**Maximum atomic spin moment and gap between filled and empty levels of point defects in crystals that contain tantalum**

We calculated maximum atomic spin moment and gap between filled and empty levels for 7 point defects in crystals that contain tantalum with PBEsol, using CP2K, and put the results in the table below.

\begin{tabular}{lrrrr}
\hline
crystal & crystal structure & defect & max. spin moment of an atom (μB) & gap between filled and empty levels (eV) \\
\hline
TaNbAl2N4O2 & P1 & N vacancy (site 1 of 4), cell of 29 atoms & 0.443 & 0.18 \\
YTaO4 & P2/c & Ta interstitial, cell of 25 atoms & 0.490 & 0.02 \\
KTaO3 & cubic perovskite & N-doped, cell of 40 atoms & 0.728 & 0.00 \\
Ta2NiO6 & P4\_2/mnm & Ga-doped, cell of 36 atoms & 1.391 & 0.00 \\
TaV2SbO10 & P4 & V vacancy, cell of 27 atoms & 1.316 & 0.41 \\
TaNbO5 & Pmm2 & 2.5\% N & 0.833 & 0.47 \\
K2TaNbO6 & P4/mmm & O vacancy (next to 2 Nb), cell of 29 atoms & 0.000 & 0.00 \\
\hline
\end{tabular}

As far as this table goes, gap between filled and empty levels and maximum atomic spin moment look unrelated.